## Mean nearest-neighbour distance, elastic constant C33 and elastic constant C13 for a set of crystals of space group P3m1 that contain selenium

The table lists 16 crystals of space group P3m1 that contain selenium together with their mean nearest-neighbour distance, elastic constant C33 and elastic constant C13, calculated with PBEsol in VASP.

| crystal | mean nearest-neighbour distance (Å) | C33 (GPa) | C13 (GPa) |
|---|---|---|---|
| Be3HgSeS3 | 2.17 | 196 | 44 |
| Be3CdSeS3 | 2.14 | 191 | 43 |
| MgZn2SeS2 | 2.35 | 117 | 42 |
| Mg3HgSeS3 | 2.48 | 80 | 41 |
| MgCd3Se2S2 | 2.53 | 85 | 41 |
| ZnCd2Se3 | 2.54 | 96 | 39 |
| ZnCdSe2 | 2.49 | 106 | 39 |
| Zn4TeSeS2 | 2.39 | 127 | 38 |
| Be2Cd2TeSe3 | 2.38 | 132 | 38 |
| Mg3Zn2CdSe6 | 2.51 | 91 | 36 |
| ZnHgTeSe | 2.59 | 94 | 33 |
| Cd3HgTe2Se2 | 2.69 | 75 | 32 |
| Hg6Te3Se2S | 2.67 | 76 | 32 |
| MgHgTeSe | 2.65 | 71 | 31 |
| MgCd5Te4Se2 | 2.73 | 71 | 30 |
| Hg4Te3Se | 2.76 | 74 | 29 |

With respect to the mean nearest-neighbour distance, the extremes are Hg4Te3Se at 2.76 Å and Be3CdSeS3 at 2.14 Å. The elastic constant C33 and the mean nearest-neighbour distance tend to move in opposite directions across the table. The tendency does not hold for ZnCd2Se3 and Mg3HgSeS3. With an elastic constant C33 of 96 GPa, ZnCd2Se3 exceeds Mg3HgSeS3 (80 GPa), but the mean nearest-neighbour distance of ZnCd2Se3, 2.54 Å, is larger than that of Mg3HgSeS3, 2.48 Å.